For 16 crystals that contain cobalt we calculated the longitudinal speed of sound, shear modulus and Poisson's ratio with EAM in LAMMPS, and the table collects those values.

```
crystal     structure  longitudinal speed of sound (km/s)  shear modulus (GPa)  Poisson's ratio
CoNi2Cu          P3m1                                5.21                 68.1            0.302
CoCu             Pmmn                                4.94                 60.7            0.305
CoCu3        P6_3/mmc                                4.81                 53.3            0.323
FeCoNi2          Cmmm                                5.38                 65.3            0.324
Co2Ni3Pd         P3m1                                5.22                 64.1            0.333
AlCoNi           P3m1                                6.39                 69.4            0.334
Co5Ni4Pt         P3m1                                4.99                 63.8            0.340
Co2NiPd          Cmmm                                5.05                 58.7            0.343
Co10NiAg         P3m1                                5.25                 58.2            0.345
Fe3Co3Ni2        P2/c                                5.09                 51.1            0.350
CoAg             Cmmm                                4.50                 43.0            0.360
Fe2Co5Pt3        P3m1                                4.48                 55.2            0.367
CoCuAg           P3m1                                4.46                 38.6            0.368
CoPt3      Cu3Au type                                4.51                 80.8            0.370
CoNiPt4        P4/nmm                                4.27                 68.3            0.372
Fe4Co3           R-3m                                4.74                 38.0            0.372
```

Among these crystals, AlCoNi has the highest longitudinal speed of sound, 6.39 km/s, while CoNiPt4 has the lowest, 4.27 km/s. If you sort by Poisson's ratio, the longitudinal speed of sound mostly goes down, so a higher Poisson's ratio tends to come with a lower longitudinal speed of sound. Not every crystal fits, though. Co10NiAg has a Poisson's ratio of 0.345 against 0.305 for CoCu, but its longitudinal speed of sound, at 5.25 km/s, is higher than the 4.94 km/s of CoCu. There is another exception in AlCoNi and CoNi2Cu. Of the two, AlCoNi has the higher Poisson's ratio, 0.334 against 0.302, yet its longitudinal speed of sound is higher than that of CoNi2Cu: 6.39 km/s compared with 5.21 km/s.